The table below gives the linear thermal expansion coefficient at 300 K, Debye temperature and minimum optical phonon frequency of 12 crystals of space group P6_3/mmc, calculated with PBEsol in VASP 6.6.1.

| crystal | linear thermal expansion at 300 K (×10⁻⁶/K) | elastic Debye temperature (K) | min. optical phonon at Γ (cm⁻¹) |
|---|---|---|---|
| Li3N | 26.31 | 860.4 | 234.2 |
| KNbO2 | 8.95 | 599.9 | 71.4 |
| Rh | 7.69 | 485.8 | 95.5 |
| Nb2SiAs | 6.51 | 447.6 | 116.1 |
| NaNbSe2 | 12.68 | 333.7 | 39.5 |
| BaLiAs | 14.84 | 277.5 | 61.9 |
| K3P | 35.57 | 202.6 | 59.4 |
| KHgAs | 25.06 | 181.1 | 30.3 |
| K3As | 35.16 | 177.7 | 47.2 |
| K3Sb | 30.04 | 162.1 | 36.9 |
| BaNa2 | 37.14 | 150.8 | 32.5 |
| K3Bi | 30.41 | 130.7 | 27.0 |

The largest linear thermal expansion coefficient at 300 K in the table belongs to BaNa2, at 37.14 ×10⁻⁶/K, and the smallest to Nb2SiAs, at 6.51 ×10⁻⁶/K. Crystals with a larger linear thermal expansion coefficient at 300 K tend to have a lower Debye temperature.

Li3N is an exception: its linear thermal expansion coefficient at 300 K is larger than that of Nb2SiAs (26.31 ×10⁻⁶/K against 6.51 ×10⁻⁶/K), yet its Debye temperature is higher (860.4 K against 447.6 K). Taking the 3 crystals that contain niobium separately gives a mean linear thermal expansion coefficient at 300 K of 9.38 ×10⁻⁶/K, while the remaining crystals average 26.91 ×10⁻⁶/K. In the series K3P 35.57 ×10⁻⁶/K, K3As 35.16 ×10⁻⁶/K, K3Sb 30.04 ×10⁻⁶/K, K3Bi 30.41 ×10⁻⁶/K, the linear thermal expansion coefficient at 300 K does not change in one direction down the group.